### Computed defect formation energy and density of states near the Fermi level across point defects in crystals that contain aluminium

For 10 point defects in crystals that contain aluminium, we calculated the defect formation energy and density of states near the Fermi level with PBEsol as implemented in ABINIT.

```
crystal     crystal structure                                                             defect  defect formation energy (eV)  DOS within 0.4 eV of the Fermi level (states/eV per atom)
TiAl                  WC type                                Al-on-Ti antisite, cell of 36 atoms                          -1.1                                                      0.947
Al5Co2               P6_3/mmc                        Co vacancy (12-fold site), cell of 27 atoms                           0.7                                                      0.308
AlGaPt10P2               Pmmm                         Pt vacancy (site 2 of 4), cell of 27 atoms                           1.2                                                      0.234
AlRu                CsCl type                                       Ru vacancy, cell of 31 atoms                           1.7                                                      0.705
TiAl2                    Cmcm               Al vacancy (next to 8 Al and 4 Ti), cell of 35 atoms                           1.8                                                      0.740
TaNbAl6                  C2/m  Ta-on-Al antisite (next to 8 Al, 3 Nb and 1 Ta), cell of 24 atoms                           1.8                                                      0.315
ScAl3              Cu3Au type                                       Sc vacancy, cell of 31 atoms                           2.6                                                      0.349
AlGa2Sb2P                P3m1               Sb vacancy (next to 3 Al and 1 Ga), cell of 23 atoms                           2.6                                                      0.156
Ti4AlGaC2               P-6m2                                       Ga vacancy, cell of 31 atoms                           2.9                                                      0.479
YAl2              cubic Laves                                 Y-on-Al antisite, cell of 24 atoms                           3.5                                                      0.569
```

The highest density of states near the Fermi level in the table belongs to the Al-on-Ti antisite in TiAl, at 0.947 states/eV per atom, and the lowest density of states near the Fermi level to the Sb vacancy in AlGa2Sb2P, at 0.156 states/eV per atom. No consistent trend connects the density of states near the Fermi level with the defect formation energy in this table. A mean density of states near the Fermi level of 0.722 states/eV per atom is found for the 3 crystals that contain titanium, while the other crystals average 0.377 states/eV per atom. Each defect is neutral. The reported energies correspond to exchange of atoms with the pure elements.